The ionisation energy, band gap and electron affinity were calculated for 14 films that contain aluminium. The method is PBEsol+D3(BJ). The program is GPAW 26.7.0. Relaxation of the structures was done earlier, with PBE.

| crystal | crystal structure | film | ionisation energy (eV) | band gap (eV) | electron affinity (eV) |
|---|---|---|---|---|---|
| AlH3(11-20) | R-3c | 11.2 Å | 6.487 | 1.6 | 4.882 |
| GaAlN2(11-20) | P3m1 | 9.5 Å | 5.886 | 2.3 | 3.632 |
| Li2AlGaO4(010) | C2/m | 7.2 Å | 5.856 | 2.5 | 3.307 |
| AlP(11-20) | wurtzite | 15.5 Å | 5.702 | 1.8 | 3.888 |
| AlN(10-10) | wurtzite | 8.1 Å | 5.676 | 2.5 | 3.142 |
| Al4GaP5(100) | I-4 | 8.7 Å | 5.588 | 0.7 | 4.917 |
| AlInAs2(11-20) | R3m | 8.4 Å | 5.211 | 1.2 | 4.008 |
| AlIn2As2P(010) | Cm | 8.4 Å | 5.150 | 1.3 | 3.847 |
| Al2InAs3(010) | Imm2 | 18.7 Å | 5.131 | 0.8 | 4.346 |
| Al2SbAs(11-20) | R3m | 8.5 Å | 5.105 | 0.9 | 4.219 |
| AlGa2As3(100) | Imm2 | 8.1 Å | 5.055 | 1.1 | 3.952 |
| Al2BN3(100) | Cmc2_1 | 13.4 Å | 4.983 | 3.0 | 1.995 |
| AlBAs2(11-20) | R3m | 16.7 Å | 4.565 | 0.3 | 4.313 |
| CaAl2Ge2(11-20) | P-3m1 | 8.4 Å | 3.885 | 0.4 | 3.525 |

The electron affinity and the band gap tend to move in opposite directions. A larger electron affinity mostly goes with a smaller band gap. One exception is AlH3(11-20). It has a larger electron affinity than CaAl2Ge2(11-20) (4.882 eV against 3.525 eV), but a larger band gap (1.6 eV against 0.4 eV). The largest value of the band gap is 3.0 eV, for Al2BN3(100). The smallest is 0.3 eV, for AlBAs2(11-20). Among the crystals, 3 contain nitrogen. On average, their band gap is 2.6 eV. The remaining crystals average 1.1 eV.